I used GPAW 26.7.0 with PBEsol to calculate the maximum gap near the Fermi level and substitution energy of 14 point defects in crystals that contain strontium, and the table lists the results.

\begin{tabular}{lrrrr}
\hline
crystal & crystal structure & defect & max. gap near the Fermi level (eV) & substitution energy (eV) \\
\hline
SrCl2 & fluorite & Ca-doped, cell of 48 atoms & 5.20 & 0.465 \\
Sr2TaAlO6 & C2/m & Mg-doped, cell of 40 atoms & 3.70 & 3.344 \\
Sr2HfSnO6 & I4/m & Pb-doped, cell of 40 atoms & 3.02 & 2.982 \\
SrB4S7 & Pmn2\_1 & Ba-doped, cell of 48 atoms & 2.60 & -0.237 \\
BaSrTi2O6 & Cm & Sc-doped, cell of 30 atoms & 2.15 & 1.435 \\
SrTiO3 & I4/mcm & Lu-doped, cell of 40 atoms & 2.01 & 2.498 \\
Sr3Ti2O7 & I4/mmm & Ca-doped, cell of 48 atoms & 1.94 & 0.378 \\
Ba3Sr3P4O16 & C2/m & Cl-doped, cell of 26 atoms & 1.84 & 4.512 \\
Ba3SrNb2O9 & P-3m1 & N-doped, cell of 30 atoms & 1.71 & 5.159 \\
Sr2GeS4 & P2\_1/m & Lu-doped, cell of 28 atoms & 1.09 & 1.580 \\
SrCdPI & Pmm2 & Hg-doped, cell of 32 atoms & 0.99 & 0.029 \\
SrZn2P2 & P-3m1 & Cu-doped, cell of 30 atoms & 0.63 & 0.667 \\
Sr3Ge2As4 & P2\_1/c & S-doped, cell of 36 atoms & 0.59 & -0.980 \\
SrGaGeH & P3m1 & Na-doped, cell of 36 atoms & 0.52 & 2.143 \\
\hline
\end{tabular}

The maximum gap near the Fermi level is largest for Ca-doped SrCl2 and smallest for Na-doped SrGaGeH, with values of 5.20 eV and 0.52 eV. No clear trend links the maximum gaps near the Fermi level in the table to the substitution energies. Of the crystals in the table, 3 contain germanium. Their mean maximum gap near the Fermi level is 0.73 eV, compared with 2.34 eV for the remaining ones.